**The maximum gap near the Fermi level and maximum atomic spin moment of point defects in crystals that contain indium as calculated**

The table below lists the maximum gap near the Fermi level and maximum atomic spin moment of 10 point defects in crystals that contain indium, as I calculated them with PBE+D3 in SIESTA. For the structures I relied on a prior relaxation with PBEsol.

```
crystal,crystal structure,defect,max. gap near the Fermi level (eV),max. spin moment of an atom (μB)
Cs2LiInCl4,P4mm,"S-doped, cell of 32 atoms",2.78,0.774
AlGa2InO6,R3,"Cd-doped, cell of 40 atoms",2.31,0.100
AlGaIn2O6,R3,"In vacancy (site 1 of 2), cell of 39 atoms",2.12,0.448
InGaZnO4,R3m,"Zn vacancy, cell of 27 atoms",1.46,0.480
InBiC3N6,R3c,"Sn-doped, cell of 44 atoms",1.32,0.266
Al2Ga3InN6,Cm,"Al vacancy (site 1 of 2), cell of 35 atoms",1.31,0.642
Al2GaInN4,Pm,"In vacancy, cell of 31 atoms",1.30,0.580
In2O3,R-3c,"In vacancy, cell of 29 atoms",0.96,0.559
ZnIn4CdO8,F-43m,"In vacancy, cell of 27 atoms",0.92,0.502
Al3Ga2InP6,Cm,"Al vacancy (site 3 of 3), cell of 35 atoms",0.51,0.323
```

Of the crystals listed, S-doped Cs2LiInCl4 has the largest maximum atomic spin moment (0.774 μB) and Cd-doped AlGa2InO6 the smallest maximum atomic spin moment (0.100 μB). Knowing the maximum gap near the Fermi level of a crystal in this table tells little about its maximum atomic spin moment. With a maximum gap near the Fermi level of 1.32 eV for Sn-doped InBiC3N6 and 1.31 eV for the Al vacancy in Al2Ga3InN6, the two are close in maximum gap near the Fermi level. Their maximum atomic spin moment, however, is 0.266 μB and 0.642 μB.